Calculated volume per atom and formation energy for crystals of space group Cmcm that contain silicon

We calculated the volume per atom and formation energy of 10 crystals of space group Cmcm that contain silicon with SevenNet-l3i5. The runs were done in SevenNet. The table below collects the results.

| crystal | volume per atom (Å³) | formation energy (eV/atom) |
|---|---|---|
| Co2Mo3Si3 | 13.13 | −0.458 |
| SrSi | 27.86 | −0.468 |
| YRe2SiC | 15.77 | −0.488 |
| HfSi2 | 16.41 | −0.573 |
| TiSi2 | 14.31 | −0.579 |
| ZrSi2 | 16.86 | −0.649 |
| Ti3Co2Si3 | 13.58 | −0.840 |
| Hf3Ni2Si3 | 15.31 | −0.892 |
| ZrSi | 17.84 | −0.936 |
| ZnSi2O5 | 9.89 | −2.197 |

Co2Mo3Si3 has the highest formation energy in the table, at −0.458 eV/atom. ZnSi2O5 has the lowest, at −2.197 eV/atom. No systematic dependence of the formation energy on the volume per atom appears in these data. The series TiSi2 −0.579 eV/atom, ZrSi2 −0.649 eV/atom, HfSi2 −0.573 eV/atom replaces one element by its heavier group neighbours. The formation energy rises at some steps and falls at others.